We start from 14 crystals that contain boron. For each of them the table gives the transverse speed of sound, bulk modulus, longitudinal speed of sound and density, calculated at the PET-OMAD-S+D3(BJ) level with UPET.

```
crystal	structure	transverse speed of sound (km/s)	bulk modulus (GPa)	longitudinal speed of sound (km/s)	density (g/cm³)
GaAg2BTeSe3	P1	1.8	59.8	3.712	6.4
Al2In4B2Sb3As5	P1	2.2	65.1	4.298	5.5
Zn3GaBN4	Cc	2.4	92.3	5.092	5.1
Al2BSbAs2	I-4m2	2.9	77.2	5.312	4.5
AlB2Sb3	C222_1	3.0	82.6	5.148	5.6
GaInBN3	Cm	3.1	201.9	6.652	6.4
YInB2N4	R3m	3.2	89.1	5.503	5.5
In2BN3	Cmc2_1	3.7	193.7	6.754	7.0
AlB5P3N3	Cm	5.0	113.4	8.841	2.6
B4As3N	P-43m	5.1	179.7	8.288	5.2
B2AsN	P-4m2	5.3	198.0	8.846	4.9
AlB3P4	P-4m2	5.5	138.1	9.348	2.9
Al3GaB2N6	Cm	5.9	238.5	10.301	4.0
B4AsN3	P-43m	7.0	272.3	11.292	4.4
```

In most cases, the crystal with the higher longitudinal speed of sound also has the higher transverse speed of sound. The tendency does not hold for Al2BSbAs2 and AlB2Sb3. The longitudinal speed of sound of Al2BSbAs2 is higher, 5.312 km/s against 5.148 km/s, but its transverse speed of sound, 2.9 km/s, is lower than that of AlB2Sb3, 3.0 km/s. The longitudinal speed of sound is highest for B4AsN3, at 11.292 km/s, and lowest for GaAg2BTeSe3, at 3.712 km/s. The 3 crystals that contain antimony have a mean longitudinal speed of sound of 4.919 km/s, the others one of 7.694 km/s.